## Calculated band gap and ionisation energy of sheets that contain chlorine

Here are 12 sheets that contain chlorine with their band gap and ionisation energy, all calculated with LDA in VASP. The geometries are those relaxed with PBE+D3(BJ), a separate step with another method.

| crystal | form | band gap (eV) | ionisation energy (eV) |
|---|---|---|---|
| CuTe2Cl | single layer | 0.860 | 5.3 |
| Bi2PICl2 | 2 layers | 0.964 | 5.3 |
| NbS2Cl2 | 2 layers | 1.429 | 5.7 |
| Ga2Te2ICl | 4 layers | 1.371 | 5.8 |
| In2NCl | 2 layers | 0.963 | 6.1 |
| Re3Se4Cl | 2 layers | 1.029 | 6.5 |
| AlAgCl4 | 2 layers | 2.849 | 6.7 |
| CdBiClO2 | single layer | 3.063 | 7.1 |
| BiClO | 2 layers | 2.539 | 7.7 |
| MgCdCl4 | 5 layers | 3.671 | 8.0 |
| CdCl2 | 3 layers | 3.346 | 8.1 |
| LuYCl6 | 4 layers | 4.558 | 8.3 |

The mean ionisation energy is 7.7 eV among the crystals that contain cadmium (there are 3) and 6.4 eV among the others. The band gap and the ionisation energy mostly go together. A larger band gap usually comes with a higher ionisation energy. Compare NbS2Cl2 with In2NCl. The band gap is 1.429 eV for NbS2Cl2 and 0.963 eV for In2NCl. The ionisation energy is 5.7 eV and 6.1 eV. So NbS2Cl2 has the larger band gap and yet the lower ionisation energy.